Here are calculated volume per atom and band gap for 9 crystals of space group Ima2 that contain sulfur. The calculations were done with r2SCAN in VASP. The mean atomic mass needs no calculation and follows directly from each formula. Not every crystal here is known to be makeable. Calculations like these don't answer that question, and some of the crystals exist only on paper.

| crystal | volume per atom (Å³) | band gap (eV) | mean atomic mass (u) |
|---|---|---|---|
| CdZnS2 | 22.38 | 1.902 | 60.48 |
| PbSeS | 25.55 | 0.213 | 106.08 |
| PtSnSeS3 | 23.07 | 0.682 | 81.49 |
| Tl2SeS | 28.11 | 0.601 | 129.95 |
| GeSnSeS3 | 22.62 | 0.382 | 61.08 |
| In2TeS | 29.85 | 0.183 | 97.32 |
| Mg2SeS | 24.32 | 3.423 | 39.91 |
| CdHgSeS | 27.50 | 0.284 | 106.01 |
| WSnSeS3 | 24.06 | 0.000 | 79.62 |

Of all entries, In2TeS has the largest volume per atom, at 29.85 Å³, and CdZnS2 has the smallest, at 22.38 Å³. I see a general tendency for a higher mean atomic mass to go with a larger volume per atom. PbSeS does not fit the trend. Compared with In2TeS, its mean atomic mass is higher (106.08 u against 97.32 u), while its volume per atom is smaller (25.55 Å³ against 29.85 Å³). Of the entries, 3 contain tin. Their mean volume per atom is 23.25 Å³, while the other crystals come to 26.29 Å³.